Computed net spin moment per atom and volume per atom for crystals of space group I4/mmm

We calculated the net spin moment per atom and volume per atom of 7 crystals of space group I4/mmm with LDA, using SIESTA, and collected the results in the table.

| crystal | net moment per atom (μB) | volume per atom (Å³) |
|---|---|---|
| FeN | 0.000 | 7.83 |
| FeO | 0.000 | 9.30 |
| Hf2Ru3N5 | 0.120 | 10.15 |
| FeP | 0.000 | 11.96 |
| Sr2CrO4 | 0.257 | 12.25 |
| Mn2TlS2 | 0.182 | 16.79 |
| Cs2FeCl4 | 0.571 | 27.66 |

Where the volume per atom is larger, the net spin moment per atom is usually larger too. Not every pair follows this. For FeP and Hf2Ru3N5 the volume per atom is 11.96 Å³ and 10.15 Å³, and the net spin moment per atom is 0.000 μB and 0.120 μB, so FeP has the larger volume per atom but the smaller net spin moment per atom. Cs2FeCl4 has the largest volume per atom, 27.66 Å³, and FeN the smallest, 7.83 Å³. With LDA, volumes are usually a little smaller than measured, which makes the densities a little too high.